The following table covers 8 crystals of space group P4/mmm that contain lead. It shows their calculated entropy at 298 K, density and heat capacity at 300 K, obtained with PET-OMAD-S in UPET.

\begin{tabular}{lrrr}
\hline
crystal & entropy at 298 K (J/(K·mol of atoms)) & density (g/cm³) & isobaric heat capacity at 300 K (J/(K·mol of atoms)) \\
\hline
LaSnPb2 & 54.3 & 9.770 & 25.9 \\
LaSn2Pb & 51.8 & 8.779 & 25.1 \\
CaPb & 46.7 & 7.167 & 24.7 \\
CaPbSe2 & 43.8 & 6.217 & 25.1 \\
LaPbS2 & 41.3 & 6.779 & 24.8 \\
YPbS2 & 37.8 & 6.490 & 24.4 \\
Mg4GePb & 34.4 & 4.366 & 24.2 \\
Mg4SiPb & 32.2 & 3.892 & 23.8 \\
\hline
\end{tabular}

- Of all the crystals here, LaSnPb2 has the highest density, with 9.770 g/cm³. The lowest density is found for Mg4SiPb, with 3.892 g/cm³.
- Compare the columns for entropy at 298 K and density. Where the entropy at 298 K is higher, the density is mostly higher too.
- The tendency does not hold everywhere. Take CaPbSe2 and LaPbS2. The entropy at 298 K of CaPbSe2 is 43.8 J/(K·mol of atoms) and that of LaPbS2 is 41.3 J/(K·mol of atoms), so CaPbSe2 has the higher entropy at 298 K. Even so, the density of CaPbSe2 is lower than that of LaPbS2, 6.217 g/cm³ compared with 6.779 g/cm³.